Survey of point defects in crystals that contain fluorine with respect to change in volume per atom and distance to the site's neighbours

This section reports calculated change in volume per atom and distance to the site's neighbours for 7 point defects in crystals that contain fluorine. All values were obtained with PET-OMat-S as implemented in UPET.

<table>
<tr><th>crystal</th><th>crystal structure</th><th>defect</th><th>change in volume (%)</th><th>mean distance to neighbours (Å)</th></tr>
<tr><td>YF3</td><td>Pnma</td><td>12.5% Ti</td><td>-2.32</td><td>2.157</td></tr>
<tr><td>SnF2</td><td>P4_12_12</td><td>Ga-doped, cell of 24 atoms</td><td>-2.19</td><td>2.025</td></tr>
<tr><td>CaMgF4</td><td>P4/mmm</td><td>Si-doped, cell of 24 atoms</td><td>-0.74</td><td>2.313</td></tr>
<tr><td>CoF2</td><td>P4_2/mnm</td><td>Cu-doped, cell of 24 atoms</td><td>-0.58</td><td>2.078</td></tr>
<tr><td>RbCdF3</td><td>cubic perovskite</td><td>Ag-doped, cell of 35 atoms</td><td>-0.27</td><td>2.267</td></tr>
<tr><td>GaF3</td><td>R-3c</td><td>V-doped, cell of 32 atoms</td><td>1.58</td><td>1.973</td></tr>
<tr><td>InBF4</td><td>Pnma</td><td>Se-doped, cell of 24 atoms</td><td>8.30</td><td>2.133</td></tr>
</table>

At the two ends of the range in change in volume per atom are YF3 with 12.5% Ti, with -2.32 %, and Se-doped InBF4, with 8.30 %. For the crystals listed, the change in volume per atom gives no reliable indication of the distance to the site's neighbours.